The table lists the elastic constant C44, Poisson's ratio, Young's modulus and volume per atom of 12 crystals of space group I4/mmm. All values were calculated with MACE-MPA-0+D3(BJ) in MACE.

```
crystal,C44 (GPa),Poisson's ratio,Young's modulus (GPa),volume per atom (Å³)
Li2PdH4,10,0.302,41,8.96
Li2PtH4,9,0.312,43,9.24
Ge,23,0.328,64,24.37
Sr4Sb2O,23,0.232,71,29.78
LiAuO,17,0.328,82,13.13
Sr2Ca2As2O,29,0.252,83,25.47
Mg3Zn2Se5,41,0.247,112,19.35
La2ZnO4,48,0.318,159,13.73
BaLi2Ta2O7,82,0.250,168,12.30
Sr2SiO4,79,0.242,215,12.07
Sc2Al2InN5,141,0.233,343,10.57
C,399,0.173,834,5.93
```

Crystals with a higher Young's modulus mostly have a higher elastic constant C44. Compare LiAuO and Ge. LiAuO has a higher Young's modulus, 82 GPa against 64 GPa. Yet its elastic constant C44 is lower, 17 GPa against 23 GPa. The largest value of the Young's modulus is 834 GPa, for C. The smallest is 41 GPa, for Li2PdH4.